Outward shift of the neighbours, maximum shift of a host atom and defect formation energy of point defects in crystals that contain copper

For 6 point defects in crystals that contain copper, the outward shift of the neighbours, maximum shift of a host atom and defect formation energy given here were calculated with PBE, using VASP 6.6.1.

\begin{tabular}{lrrrrr}
\hline
crystal & crystal structure & defect & mean outward shift of neighbours (Å) & max. shift of a host atom (Å) & defect formation energy (eV) \\
\hline
CuPd & CsCl type & Cu vacancy, cell of 31 atoms & -0.057 & 0.1 & 1.391 \\
SrCuSb & P6\_3/mmc & Cu-on-Sb antisite, cell of 24 atoms & -0.084 & 0.1 & 2.634 \\
Al2CuAgO4 & P-6m2 & Cu-on-Al antisite, cell of 32 atoms & 0.084 & 0.1 & 6.476 \\
Al2NiCu & P4/mmm & Cu-on-Al antisite, cell of 32 atoms & -0.006 & 0.1 & 0.442 \\
NaCuAs & P6\_3/mmc & Cu-on-Na antisite, cell of 24 atoms & -0.002 & 0.4 & 1.565 \\
InCu7O4 & P2/m & O vacancy (3-fold site), cell of 23 atoms & -0.232 & 0.4 & 2.355 \\
\hline
\end{tabular}

Among the crystals listed, the Cu-on-Al antisite in Al2CuAgO4 has the highest defect formation energy, at 6.476 eV, and the Cu-on-Al antisite in Al2NiCu the lowest, at 0.442 eV. The defect formation energy does not appear to follow the outward shift of the neighbours in any systematic way for the crystals listed here. The energies listed apply to neutral defects, where atoms are exchanged with the pure elements.